Density, volume per atom and maximum zone-centre phonon frequency without LO shift of crystals that contain gallium

The values of density, volume per atom and maximum zone-centre phonon frequency without LO shift shown here for 12 crystals that contain gallium were obtained from calculations with PET-OMat-S, run in UPET. The mean atomic mass in the table comes from the formula of each crystal rather than from the calculations.

| crystal | density (g/cm³) | volume per atom (Å³) | max. phonon at Γ, no LO shift (cm⁻¹) | mean atomic mass (u) |
|---|---|---|---|---|
| GaSiN2 (P6_3/mmc) | 4.5 | 11.7 | 1072.6 | 31.46 |
| Ca4Mn2Ga2O11 (P4/mmm) | 4.4 | 11.7 | 876.3 | 30.82 |
| Ga5As4N (R3m) | 5.2 | 21.3 | 547.4 | 66.23 |
| Ga3Ge2BiS8 (C222) | 4.7 | 20.8 | 331.9 | 58.56 |
| GaFe2Co (P4/mmm) | 8.3 | 12.0 | 271.4 | 60.09 |
| TiCr2Ga5 (I4/mmm) | 6.9 | 15.2 | 246.6 | 62.56 |
| Mn3Zn2Ga (P4/mmm) | 7.4 | 13.6 | 243.4 | 60.88 |
| Sc4GaPt3 (R-3m) | 9.5 | 18.3 | 236.1 | 104.35 |
| GaPt2Sb (Pmn2_1) | 13.1 | 18.4 | 211.0 | 145.41 |
| GaAuTe2 (R3m) | 6.8 | 31.9 | 191.8 | 130.47 |
| ScZrGaAu (F-43m) | 8.5 | 19.7 | 191.8 | 100.72 |
| Ga2In2Bi3As (Pmm2) | 6.5 | 34.2 | 187.2 | 133.87 |

On the whole, maximum zone-centre phonon frequency without LO shift and mean atomic mass move in opposite directions here: where the maximum zone-centre phonon frequency without LO shift is higher, the mean atomic mass is mostly lower. The comparison of Ga5As4N with GaFe2Co runs against the tendency: the maximum zone-centre phonon frequency without LO shift of Ga5As4N is higher (547.4 cm⁻¹ against 271.4 cm⁻¹), whereas its mean atomic mass is higher (66.23 u against 60.09 u). Of all the entries, GaSiN2 reaches the highest maximum zone-centre phonon frequency without LO shift and Ga2In2Bi3As the lowest, with 1072.6 cm⁻¹ and 187.2 cm⁻¹ respectively.